**Crystals that contain selenium: effective electron mass, band gap and effective hole mass**

Using GPAW 26.7.0 with PBE, the effective electron mass, band gap and effective hole mass were calculated for 10 crystals that contain selenium, and the results are collected in the table below. A separate method, PBEsol, was used to relax the crystal structures before these calculations were made. The mean atomic mass in the table is not a result of the calculations. It follows directly from the formula of each crystal.

| crystal | electron mass (mₑ) | mean atomic mass (u) | band gap (eV) | hole mass (mₑ) |
|---|---|---|---|---|
| Cd4Te3Se (P3m1) | 0.1 | 113.9 | 0.4 | 0.16 |
| Cd4TeSeS2 (Pm) | 0.1 | 90.0 | 0.3 | 0.19 |
| MgCd3TeSe3 (P3m1) | 0.1 | 90.8 | 0.7 | 0.31 |
| NaBiSe2 (R3m) | 0.5 | 97.5 | 1.3 | 0.36 |
| Mg3Zn6Cd3Se4S8 (Cm) | 0.2 | 57.3 | 1.5 | 0.48 |
| TiSnSe4 (I-4) | 0.6 | 80.4 | 0.5 | 0.55 |
| NaNbSe2 (P6_3/mmc) | 0.5 | 68.5 | 0.5 | 0.77 |
| K2SnSe3 (P-1) | 0.4 | 72.3 | 1.7 | 0.82 |
| Hf2Se3S (C2) | 1.1 | 104.3 | 1.7 | 2.02 |
| TiSnSe4O12 (P-1) | 2.4 | 37.5 | 2.7 | 2.35 |

Taking only the 4 crystals that contain cadmium, the mean effective electron mass comes out as 0.1 mₑ, compared with 0.9 mₑ for the remaining ones. The effective electron mass and the effective hole mass seem to follow each other: in most cases, a crystal with a larger effective electron mass also has a larger effective hole mass. TiSnSe4 and K2SnSe3 go against this tendency. TiSnSe4 has the larger effective electron mass of the two (0.6 mₑ against 0.4 mₑ), but its effective hole mass (0.55 mₑ) is smaller than that of K2SnSe3 (0.82 mₑ).